Computed minimum direct gap and ionisation energy for films that contain arsenic

Using CP2K, the minimum direct gap and ionisation energy were calculated at the PBEsol level for 17 films that contain arsenic, and the values are summarised in the following table. The structures were not relaxed in this step but had already been optimised with r2SCAN.

| crystal | crystal structure | film | minimum direct gap (eV) | ionisation energy (eV) |
|---|---|---|---|---|
| Ga2AsN(100) | Pmn2_1 | 3.6 Å | 2.183 | 5.4 |
| Al2GaAs2P(11-20) | P3m1 | 4.0 Å | 2.039 | 5.6 |
| Al2In3As3P2(11-20) | R3m | 4.1 Å | 1.950 | 5.6 |
| PdAs2O6(11-20) | P-31m | 4.9 Å | 1.513 | 7.3 |
| AlAs(110) | zinc blende | 12.1 Å | 1.498 | 5.3 |
| Ga3As2P(100) | I-4m2 | 8.0 Å | 1.267 | 5.1 |
| Al4GaSb2As3(11-20) | R3m | 8.3 Å | 1.202 | 5.0 |
| Ga2BSbAs2(11-20) | P3m1 | 7.8 Å | 1.004 | 4.9 |
| Ga2BAs3(11-20) | P3m1 | 7.7 Å | 0.992 | 5.0 |
| Al2SbAs(11-20) | P3m1 | 6.3 Å | 0.921 | 5.1 |
| Al2B3As5(100) | C2 | 12.4 Å | 0.885 | 4.5 |
| BaAgAs(11-20) | P6_3/mmc | 4.6 Å | 0.838 | 3.4 |
| GaInAs2(100) | Pmn2_1 | 12.4 Å | 0.834 | 5.0 |
| BaCdAsF(100) | P4/nmm | 4.4 Å | 0.808 | 3.7 |
| Ga3In2As4P(11-20) | R3m | 6.1 Å | 0.613 | 5.0 |
| AlGaAsN(11-20) | R3m | 7.1 Å | 0.437 | 5.0 |
| AlGa4Sb2As3(11-20) | R3m | 6.2 Å | 0.280 | 4.8 |

In general, the minimum direct gap tends to be larger where the ionisation energy is higher. AlGaAsN(11-20) and Al2B3As5(100) depart from this pattern: with 5.0 eV against 4.5 eV, AlGaAsN(11-20) has the higher ionisation energy, yet its minimum direct gap of 0.437 eV is smaller than the 0.885 eV found for Al2B3As5(100). The ionisation energy of Ga3As2P(100) (5.1 eV) is close to that of AlGaAsN(11-20) (5.0 eV), whereas their minimum direct gaps differ appreciably (1.267 eV and 0.437 eV). At 7.3 eV, the ionisation energy of PdAs2O6(11-20) is the highest in the set. The lowest value, 3.4 eV, belongs to BaAgAs(11-20).